Below are lattice parameter b and lattice parameter a of 8 crystals of space group I222. All values were calculated with PBEsol in the unnamed code.

\begin{tabular}{lrr}
\hline
crystal & b (Å) & a (Å) \\
\hline
BaAg2GeSe4 & 7.2237 & 6.98 \\
AlGaIn2Te4 & 8.0581 & 6.86 \\
GaInTe2 & 8.1344 & 6.84 \\
KNaAlGaTe4 & 8.2757 & 6.84 \\
InTlS2 & 7.6812 & 6.69 \\
Al2GaInTe4 & 8.1413 & 6.60 \\
MgZnSi2O6 & 9.4484 & 5.47 \\
ZrTi2NbGe4O16 & 9.8943 & 5.31 \\
\hline
\end{tabular}

Lattice parameter a is largest for BaAg2GeSe4 (6.98 Å) and smallest for ZrTi2NbGe4O16 (5.31 Å). A larger lattice parameter b generally goes with a smaller lattice parameter a here, though not in every case.

Compare GaInTe2 and InTlS2. GaInTe2 has a larger lattice parameter b (8.1344 Å vs 7.6812 Å), but its lattice parameter a is larger: 6.84 Å vs 6.69 Å. Crystals that contain gallium (4 of them) average 6.79 Å in lattice parameter a. The others average 6.11 Å.